Mean nearest-neighbour distance, surface energy and band gap for a set of films with (110) faces

The mean nearest-neighbour distance, surface energy and band gap of 10 films with (110) faces are listed below. They were computed with VASP, using r2SCAN.

```
crystal	crystal structure	film	mean nearest-neighbour distance (Å)	surface energy (J/m²)	band gap (eV)
SiN2(110)	Pa-3	7.9 Å	1.597	4.747	0.8
W3Mo4(110)	C2/m	4.3 Å	2.479	3.253	0.0
Mo(110)	bcc	11.1 Å	2.661	2.990	0.0
TiAlRu2(110)	P4/mmm	4.3 Å	2.526	2.607	0.0
ZrHfO4(110)	I4_1/a	5.4 Å	2.057	1.872	3.3
ScN(110)	zinc blende	5.1 Å	2.043	1.749	1.5
LaSO(110)	Cmce	10.7 Å	2.217	0.971	2.2
BeSe(110)	zinc blende	14.6 Å	2.205	0.562	2.9
HfSnS4(110)	Imma	10.3 Å	2.447	0.433	1.4
Rb2ICl(110)	P4/mmm	11.7 Å	3.467	0.146	4.3
```

The surface energy ranges from 0.146 J/m² for Rb2ICl(110) to 4.747 J/m² for SiN2(110). As a tendency, the band gap is smaller in crystals whose surface energy is higher. This does not hold for every pair. The tendency fails for ZrHfO4(110) and HfSnS4(110). Of the two, ZrHfO4(110) has the higher surface energy, with 1.872 J/m² against 0.433 J/m². But the band gap of ZrHfO4(110) is larger: 3.3 eV against 1.4 eV.